# Computed values: formation energy, shear modulus and Poisson's ratio of crystals of space group Pm

The table lists 12 crystals of space group Pm with their formation energy, shear modulus and Poisson's ratio. All values were calculated with PET-MAD-S 1.6 in UPET.

```
crystal        formation energy (eV/atom)  shear modulus (GPa)  Poisson's ratio
Mg4Ga2Ag2Se7S                     -1.0185                17.44            0.346
Ga2Tl2SeS3                        -0.4505                18.93            0.213
Cu3AgSb4S8                        -0.3192                21.33            0.278
Zn8TeSe2S5                        -0.8980                31.37            0.297
Zr3Si3N8                          -1.3116                33.28            0.412
Al3GaSbAs3                        -0.4694                36.69            0.255
ZrHfTaSi                          -0.2735                46.53            0.341
Al2GaIn2B3P8                      -0.2325                61.10            0.236
HfTiSiGe                          -0.7353                80.38            0.243
Zr3NbSi2Ge2                       -0.8088                81.76            0.242
ScAl2GaN4                         -1.4117                88.73            0.291
YScAlInN4                         -1.2778               111.73            0.258
```

Do not look for a pattern between Poisson's ratio and shear modulus here. The table shows none. Al3GaSbAs3 has a Poisson's ratio of 0.255, and YScAlInN4 one of 0.258. That is nearly the same. Yet the shear modulus is 36.69 GPa for Al3GaSbAs3 and 111.73 GPa for YScAlInN4. The shear modulus ranges from 17.44 GPa for Mg4Ga2Ag2Se7S to 111.73 GPa for YScAlInN4.